Calculated minimum direct gap, density and lattice parameter a of crystals of space group P4/nmm

The table lists the minimum direct gap, density and lattice parameter a of 9 crystals of space group P4/nmm, calculated with PBE+D3(BJ) in CP2K 2026.2. The mean atomic mass is not a calculated result. It follows from the formula.

```
crystal  mean atomic mass (u)  minimum direct gap (eV)  density (g/cm³)   a (Å)
LaCuSO                   62.6                     1.82              6.3  3.9780
LuBiS2O                  92.8                     0.93              7.4  3.8603
BaClF                    63.9                     5.40              4.5  4.4010
BaBrF                    78.7                     5.23              5.0  4.5514
LaCuSeO                  74.4                     1.66              6.9  4.0546
SrBrF                    62.2                     5.06              4.7  4.2484
BaIF                     94.4                     4.39              5.3  4.6856
CuBr                     71.7                     0.94              5.6  3.8110
BaHI                     88.4                     3.19              5.1  4.7111
```

Of all entries, BaClF shows the largest minimum direct gap (5.40 eV) and LuBiS2O the smallest minimum direct gap (0.93 eV). In most cases, the density is lower where the minimum direct gap is larger. One case against the trend: for LaCuSO the minimum direct gap is 1.82 eV and the density is 6.3 g/cm³, for CuBr the minimum direct gap is 0.94 eV and the density is 5.6 g/cm³. The larger minimum direct gap here comes with the higher density.